The table lists the mean nearest-neighbour distance and surface energy of 17 films that contain phosphorus, which we calculate with MACE-MPA-0 in MACE 0.3.16.

```
crystal            crystal structure    film  mean nearest-neighbour distance (Å)  surface energy (J/m²)
Al3B2As3P2(11-20)                R3m   5.6 Å                                 2.12                  0.480
TaNbAsP(010)                    Imm2   8.5 Å                                 2.53                  2.157
Hf4BiAsP2(11-20)               P-6m2   9.3 Å                                 2.59                  1.465
GaIn2Sb2P(010)                  Imm2   6.7 Å                                 2.62                  0.392
InP(110)                 zinc blende   6.2 Å                                 2.54                  0.571
ZrP2(010)                       Pnma   5.2 Å                                 2.39                  1.306
Al3In2P5(100)                   Imm2   6.0 Å                                 2.38                  0.708
SnP(11-20)                     P-3m1   4.2 Å                                 2.38                  0.397
In5AsP4(100)                    Imm2   4.2 Å                                 2.52                  0.464
VMnP2(010)                    Pmn2_1  10.6 Å                                 2.33                  2.101
CeRuPO(100)                   P4/nmm   4.0 Å                                 2.19                  1.260
CuP2(001)                     P2_1/c   3.4 Å                                 2.19                  0.718
Al3BP4(010)                       Cm   9.3 Å                                 2.16                  0.576
Lu2BiP(11-20)                   R-3m   4.0 Å                                 2.74                  0.924
Ga5InP6(010)                      Cm  17.5 Å                                 2.38                  0.683
AlIn2SbP2(010)                  Imm2  10.6 Å                                 2.52                  0.539
Ca4P2O(100)                   I4/mmm  11.1 Å                                 2.55                  0.792
```

TaNbAsP(010) has the highest surface energy in the table (2.157 J/m²), and GaIn2Sb2P(010) has the lowest surface energy (0.392 J/m²). Comparing the mean nearest-neighbour distance with the surface energy, we see no consistent pattern. The mean nearest-neighbour distance barely separates ZrP2(010) (2.39 Å) from SnP(11-20) (2.38 Å), while the surface energy does: 1.306 J/m² against 0.397 J/m².